# Calculated formation energy and volume per atom for crystals of space group R-3m that contain selenium

For 16 crystals of space group R-3m that contain selenium, the formation energy and volume per atom were computed at the PET-MAD-S 1.6 level in UPET 0.3.1 and are listed here. The mean atomic mass needed no calculation beyond the formula.

| crystal | mean atomic mass (u) | formation energy (eV/atom) | volume per atom (Å³) |
|---|---|---|---|
| In2Se3 | 93 | -0.059 | 24.991 |
| AgAsSe2 | 85 | -0.084 | 21.541 |
| CsTe2Se6 | 96 | -0.105 | 35.563 |
| Ge2SeS | 64 | -0.150 | 21.152 |
| AgSbSe2 | 97 | -0.213 | 23.907 |
| ZnGeSe2 | 74 | -0.343 | 20.533 |
| Sn4TeSe3 | 105 | -0.379 | 28.660 |
| ZnSnSe2 | 86 | -0.457 | 22.668 |
| Cd4TeSe3 | 102 | -0.588 | 24.202 |
| Pb2SeS | 131 | -0.693 | 28.129 |
| MgHgSe2 | 96 | -0.716 | 22.539 |
| KPt2Se3 | 111 | -0.755 | 25.816 |
| Li3AgSe2 | 48 | -0.882 | 17.665 |
| SrSnSe2 | 91 | -1.357 | 29.383 |
| Sc2GeSe | 60 | -1.418 | 20.870 |
| Y4Te2Se | 99 | -1.431 | 29.241 |

In most cases, the crystals with the larger volume per atom also showed the higher mean atomic mass. The trend did not hold for SrSnSe2 and Cd4TeSe3: SrSnSe2 had the larger volume per atom (29.383 Å³, against 24.202 Å³ for Cd4TeSe3), but its mean atomic mass, 91 u, was lower than that of Cd4TeSe3, 102 u. Averaged over the 4 crystals that contain tellurium, the volume per atom was 29.416 Å³. For the remaining crystals the mean was 23.266 Å³. Of the crystals in the table, CsTe2Se6 had the largest volume per atom (35.563 Å³) and Li3AgSe2 the smallest volume per atom (17.665 Å³).